Density, mean nearest-neighbour distance and band gap of crystals that contain gallium

This section reports calculated values of the density, mean nearest-neighbour distance and band gap for 11 crystals that contain gallium. All calculations were carried out in GPAW at the PBE+D3 level.

| crystal | density (g/cm³) | mean nearest-neighbour distance (Å) | band gap (eV) |
|---|---|---|---|
| Ga3InSb4 (P-43m) | 5.467 | 2.7015 | 0.000 |
| GaInAs2 (R3m) | 5.323 | 2.5243 | 0.000 |
| GaInSbAs (Pmm2) | 5.445 | 2.6057 | 0.000 |
| GaInS3 (R32) | 4.583 | 2.4897 | 0.321 |
| AlGaSbAs (P3m1) | 4.602 | 2.5337 | 0.000 |
| AlGaIn2N4 (P-42m) | 5.965 | 1.9895 | 0.764 |
| LiGaO2 (P4/mmm) | 5.253 | 1.9491 | 0.590 |
| GaInSeS (P3m1) | 4.749 | 2.5153 | 0.630 |
| Ga2SeS (P-3m1) | 4.388 | 2.4234 | 1.092 |
| GaSe (P6_3mc) | 4.901 | 2.4703 | 0.734 |
| GaCuCl4 (P2/m) | 3.550 | 2.4092 | 0.574 |

Ordering the crystals by band gap shows that the mean nearest-neighbour distance mostly runs the other way. Those with a larger band gap usually have a smaller mean nearest-neighbour distance. A counterexample is provided by Ga2SeS and LiGaO2. The former has the larger band gap, 1.092 eV as opposed to 0.590 eV, but the larger mean nearest-neighbour distance, 2.4234 Å as opposed to 1.9491 Å. GaInSeS and GaCuCl4 also depart from the tendency. The band gap of GaInSeS is larger (0.630 eV compared with 0.574 eV), but its mean nearest-neighbour distance is larger, at 2.5153 Å against 2.4092 Å for GaCuCl4. Averaged over the 3 crystals that contain antimony, the band gap is 0.000 eV. The average for the other crystals is 0.588 eV.